# Bulk modulus, shear modulus and volume per atom for crystals that contain palladium

The table lists the bulk modulus, shear modulus and volume per atom of 16 crystals that contain palladium, calculated with PET-MAD-S 1.6 in UPET 0.3.1.

```
crystal,bulk modulus (GPa),shear modulus (GPa),volume per atom (Å³)
ZrHfPdSi (Pm),142,43.14,18.24
PdW3Si3Ge2 (Fmm2),200,93.43,14.28
TiPdSi2 (Pmc2_1),140,36.67,14.72
LaPd3Se4 (Pm-3n),97,28.90,22.00
Pd2Pt4Si3 (Amm2),156,34.26,14.47
AuPdSnBi (P3m1),77,13.92,22.99
ZrPd3Si3Ge (Pm),125,39.05,15.82
Li2Pd2PtSN8 (C2/m),126,55.00,10.62
PdMoGe (P4/nmm),167,25.10,15.67
PdTe2 (Pa-3),66,15.60,25.29
La2Al3Ga3PdPt3 (P3m1),105,52.58,18.48
PdPt4 (C2/m),204,33.94,15.32
Cs4PdPtC4 (P-3m1),34,11.58,29.14
Pd4Si3Ge (Pm),140,60.37,15.11
AgPdSnSb (P3m1),71,12.79,22.19
HfZnCdPd (Pmmm),116,37.04,17.54
```

- Crystals with a higher bulk modulus mostly have a smaller volume per atom.
- PdMoGe goes against this tendency. Its bulk modulus is higher than that of Li2Pd2PtSN8 (167 GPa against 126 GPa), yet its volume per atom is larger (15.67 Å³ against 10.62 Å³).
- Cs4PdPtC4 has the largest volume per atom, at 29.14 Å³. Li2Pd2PtSN8 has the smallest, at 10.62 Å³.
- Averaged over the 6 crystals that contain silicon, the volume per atom is 15.44 Å³. For the rest it is 19.92 Å³.